We consider 14 crystals that contain oxygen. Their shortest interatomic distances, given in the table, are results of PBEsol calculations carried out in the unnamed plane-wave code. The mean atomic mass in the table is not a result of the calculations. It follows directly from the chemical formula.

| crystal | structure | mean atomic mass (u) | shortest distance (Å) |
|---|---|---|---|
| Tl2O | antifluorite | 142 | 2.785 |
| CuBiTeO | P4/nmm | 104 | 2.343 |
| TlGaO2 | R-3m | 77 | 2.039 |
| OsO2 | rutile | 74 | 1.945 |
| ZnPbO3 | R3c | 64 | 2.021 |
| NaLaO2 | R-3m | 48 | 2.423 |
| SrCuO2 | Cmcm | 46 | 1.881 |
| SrZrO3 | Imma | 45 | 2.088 |
| NbO2 | rutile | 42 | 2.010 |
| ZnGeO3 | R-3 | 37 | 1.881 |
| SrAs2O6 | P-31m | 37 | 1.848 |
| CaCuO2 | Cmmm | 34 | 1.926 |
| TiO | P-62m | 32 | 1.957 |
| ScAlCO | P6_3mc | 25 | 1.803 |

The largest shortest interatomic distance in the table belongs to Tl2O (2.785 Å), the smallest to ScAlCO (1.803 Å). On the whole, crystals with a higher mean atomic mass also have a larger shortest interatomic distance.

One exception is OsO2. Its mean atomic mass of 74 u exceeds the 45 u of SrZrO3, while its shortest interatomic distance, at 1.945 Å, is smaller than that of SrZrO3, at 2.088 Å. SrCuO2 and TiO provide another counterexample. With 46 u against 32 u, SrCuO2 has the higher mean atomic mass of the two, but its shortest interatomic distance, 1.881 Å, is smaller than the value of 1.957 Å for TiO.